### Band gap and electron affinity of selected films with (100) faces that contain oxygen

The table lists the band gap and electron affinity of 9 films with (100) faces that contain oxygen, calculated at the HSE06@PBE level with GPAW. All calculations were performed on structures previously relaxed at the LDA level.

```
crystal          crystal structure    film  band gap (eV)  electron affinity (eV)
GeO2(100)                   rutile   4.4 Å            4.4                   5.557
Mg2ZnO3(100)                P2_1/m   5.1 Å            2.6                   5.104
SnSiO4(100)                P-42_1m   6.7 Å            3.8                   5.255
ZrO2(100)                 P4_2/nmc   8.9 Å            4.9                   1.311
Ga2O3(100)                    C2/m  17.7 Å            4.2                   4.106
Al2O3(100)                    C2/m  22.7 Å            6.3                   1.804
Li3AlGa2O6(100)               C2/m   8.6 Å            3.9                   2.636
HfO2(100)                 P4_2/nmc   7.1 Å            5.5                   1.391
Li2HfO3(100)                  C2/m   4.7 Å            5.9                   1.111
```

A larger band gap is, for the most part, accompanied by a smaller electron affinity. A counterexample is given by GeO2(100) and Mg2ZnO3(100). With a band gap of 4.4 eV, GeO2(100) exceeds Mg2ZnO3(100) (2.6 eV) in this respect, but its electron affinity, 5.557 eV, is larger than the 5.104 eV found for Mg2ZnO3(100). The largest electron affinity in the table, 5.557 eV, belongs to GeO2(100), and the smallest, 1.111 eV, to Li2HfO3(100).